## Calculated values of density, longitudinal speed of sound, maximum zone-centre phonon frequency without LO shift and mean nearest-neighbour distance across crystals of two elements

This data set lists the density, longitudinal speed of sound, maximum zone-centre phonon frequency without LO shift and mean nearest-neighbour distance of 9 crystals of two elements, all calculated with GFN1-xTB in tblite.

```
crystal,density (g/cm³),longitudinal speed of sound (km/s),"max. phonon at Γ, no LO shift (cm⁻¹)",mean nearest-neighbour distance (Å)
GaAs (NiAs type),6.07,3.765,144,2.708
TiIr7 (Fm-3m),19.34,4.374,172,2.765
CuCl (zinc blende),3.94,4.412,218,2.385
Ge5Sn3 (P-43m),5.51,4.245,230,2.543
TaW7 (Cmmm),17.89,5.106,258,2.778
VN (rock salt),6.48,5.844,350,2.027
Si5Sn3 (Pmm2),4.05,5.232,470,2.478
GeC (zinc blende),5.66,7.323,600,2.006
GeC (P3m1),5.66,7.343,679,2.003
```

The longitudinal speed of sound is highest for GeC (P3m1), with 7.343 km/s, and lowest for GaAs, with 3.765 km/s. The maximum zone-centre phonon frequencies without LO shift and longitudinal speeds of sound in the table broadly rise together, so that a crystal with a higher maximum zone-centre phonon frequency without LO shift usually also has a higher longitudinal speed of sound. One departure from this trend is Ge5Sn3: its maximum zone-centre phonon frequency without LO shift of 230 cm⁻¹ is higher than that of TiIr7 (172 cm⁻¹), yet its longitudinal speed of sound, 4.245 km/s, is lower than the 4.374 km/s of TiIr7. The mean longitudinal speed of sound is 6.304 km/s among the 3 crystals that contain germanium and 4.789 km/s among the rest.